# Overview of elastic constant C44, maximum zone-centre phonon frequency without LO shift and elastic constant C11 in crystals of four elements

For this table we calculated the elastic constant C44, maximum zone-centre phonon frequency without LO shift and elastic constant C11 of 15 crystals of four elements, using PET-MAD-S 1.6 as implemented in UPET.

| crystal | structure | C44 (GPa) | max. phonon at Γ, no LO shift (cm⁻¹) | C11 (GPa) |
|---|---|---|---|---|
| LiCSN | P6_3mc | 3.08 | 2136.31 | 18 |
| Sc3Al2InN6 | P3m1 | 60.20 | 780.26 | 249 |
| AlGa4InN6 | P3m1 | 80.07 | 773.39 | 324 |
| TiTaNbC3 | P3m1 | 199.89 | 604.02 | 442 |
| TaWMoC2 | R3m | 152.04 | 598.68 | 413 |
| MgBeHg2Te4 | P3m1 | 12.74 | 457.99 | 58 |
| AlIn2SbP2 | I-4m2 | 35.54 | 383.07 | 105 |
| LiMg2GaS4 | I-42m | 31.71 | 357.93 | 67 |
| Hf2CuAuSi4 | P-4m2 | 90.83 | 338.72 | 223 |
| CuPb4Se4S4 | R3m | 13.85 | 289.54 | 63 |
| Mg2Cd2HgTe5 | R3m | 8.88 | 277.57 | 54 |
| CaHfZnIr | F-43m | 20.33 | 256.47 | 156 |
| Hg3TeSeS | P3m1 | 10.72 | 244.58 | 66 |
| Cd6TeSe2S3 | P4/mmm | 28.50 | 220.67 | 106 |
| Y2PdPtBi2 | R3m | 35.22 | 178.60 | 142 |

- On the whole, elastic constant C44 and elastic constant C11 rise together here: a higher elastic constant C44 usually comes with a higher elastic constant C11.
- The trend does not hold for AlIn2SbP2 and CaHfZnIr. AlIn2SbP2 has a higher elastic constant C44 than CaHfZnIr (35.54 GPa and 20.33 GPa). Its elastic constant C11 of 105 GPa is still lower than the 156 GPa of CaHfZnIr.
- If you sort by elastic constant C44, TiTaNbC3 comes out on top with 199.89 GPa, while LiCSN sits at the bottom with 3.08 GPa.
- Averaged over the 3 crystals that contain carbon, the elastic constant C44 is 118.34 GPa. For the remaining crystals it is 35.72 GPa.

Calculations of this kind do not show whether all of these crystals can actually be made, and some of them exist only on paper.